For 10 point defects in crystals that contain aluminium, maximum gap near the Fermi level and change in volume per atom were calculated with PBEsol in Quantum ESPRESSO 7.5 and are given in the table.

| crystal | crystal structure | defect | max. gap near the Fermi level (eV) | change in volume (%) |
|---|---|---|---|---|
| AlTlF4 | P4/mmm | 3.12% O | 3.40 | -0.4 |
| ScAlIn2O6 | R3 | 12.5% Ge | 2.23 | -0.4 |
| AlBPN | R3m | O-doped, cell of 28 atoms | 0.50 | -0.1 |
| Ga3AlN4 | P-43m | Si-doped, cell of 32 atoms | 2.29 | -0.1 |
| AlPbS2F | P4/mmm | 16.7% O | 0.57 | 0.3 |
| ZnAl2O4 | spinel | 12.5% Si | 3.62 | 1.3 |
| AlGa2As2P | Cm | 25% Cd, −1% biaxial strain in the (001) plane | 0.83 | 1.4 |
| AlGaIn2N4 | I-4 | Hg-doped, cell of 32 atoms | 0.46 | 2.5 |
| GaAlN2 | P3m1 | 25% O, +0.5% biaxial strain in the (0001) plane | 0.88 | 3.6 |
| Al2O3 | R-3c | Cl-doped, cell of 40 atoms | 5.32 | 5.6 |

The change in volume per atom and the maximum gap near the Fermi level did not follow each other in any clear way here. At the top of the range in maximum gap near the Fermi level stood Cl-doped Al2O3 with 5.32 eV, and at the bottom Hg-doped AlGaIn2N4 with 0.46 eV. The 3 crystals that contain oxygen had a mean maximum gap near the Fermi level of 3.72 eV, the others one of 1.28 eV.